### Table of formation energy, shear modulus and bulk modulus for crystals that contain manganese

Calculations with MACE-MPA-0 in MACE 0.3.16 gave the formation energy, shear modulus and bulk modulus shown below for 8 crystals that contain manganese.

| crystal | structure | formation energy (eV/atom) | shear modulus (GPa) | bulk modulus (GPa) |
|---|---|---|---|---|
| La4MnFeRu2Si4 | I-42m | -0.66 | 28.61 | 45 |
| Mn3Cu3Sn2 | P-6m2 | 0.07 | 37.00 | 73 |
| Mn2FeNi4Pd | P-4m2 | -0.05 | 78.28 | 150 |
| MnFeW2Si4 | Pmm2 | -0.10 | 65.39 | 151 |
| Mn3GaFe3Si | R3m | -0.19 | 74.14 | 163 |
| MnCo6Pt | P4/mmm | 0.00 | 94.53 | 169 |
| MnCo | CsCl type | -0.06 | 105.45 | 180 |
| MnFeNi3Pt3 | P-4m2 | -0.25 | 91.69 | 211 |

Of all entries, Mn3Cu3Sn2 has the highest formation energy (0.07 eV/atom). The lowest belongs to La4MnFeRu2Si4 (-0.66 eV/atom). For these crystals, the shear modulus is not a useful indicator of the formation energy. The 3 crystals that contain silicon have a mean formation energy of -0.32 eV/atom. The others average -0.06 eV/atom.